### Calculated maximum gap near the Fermi level and distance to the site's neighbours of point defects in crystals that contain silicon

Using Quantum ESPRESSO with PBEsol, the maximum gap near the Fermi level and distance to the site's neighbours were calculated for each of 12 point defects in crystals that contain silicon, and the table records the results.

```
crystal,crystal structure,defect,max. gap near the Fermi level (eV),mean distance to neighbours (Å)
SiO2,P3_221,16.7% Ga,5.05,1.83
Si3N4,P6_3/m,4.17% O,4.17,1.80
Si3GeO8,C2/m,11.1% Al,3.91,1.87
SiGeN2O,P2_1,25% B,3.46,1.55
Si3Ge3N8,R3,"S-doped, cell of 28 atoms",2.01,2.20
SiGeO4,Pmn2_1,6.25% N,1.62,1.86
SnSiO4,P2,8.33% N,1.50,1.77
Si3Sn3N8,Pm,"Al-doped, cell of 28 atoms",1.47,1.91
SiC,Imm2,"25% N, −3% biaxial strain in the (110) plane",1.23,1.87
Ti2Si3C5,R3m,20% N,0.60,1.93
Si,diamond,"Sb-doped, cell of 32 atoms",0.37,2.57
Si5Ge,C2/m,"Sb-doped, cell of 36 atoms",0.21,2.58
```

Crystals with a larger distance to the site's neighbours mostly had a smaller maximum gap near the Fermi level, though the tendency was not strict. This did not hold for Si3GeO8 with 11.1% Al and SnSiO4 with 8.33% N. Although the distance to the site's neighbours was larger for Si3GeO8 with 11.1% Al (1.87 Å) than for SnSiO4 with 8.33% N (1.77 Å), the maximum gap near the Fermi level of Si3GeO8 with 11.1% Al (3.91 eV) was larger than that of SnSiO4 with 8.33% N (1.50 eV). The 5 crystals that contain oxygen had a mean maximum gap near the Fermi level of 3.11 eV, against 1.44 eV for the rest.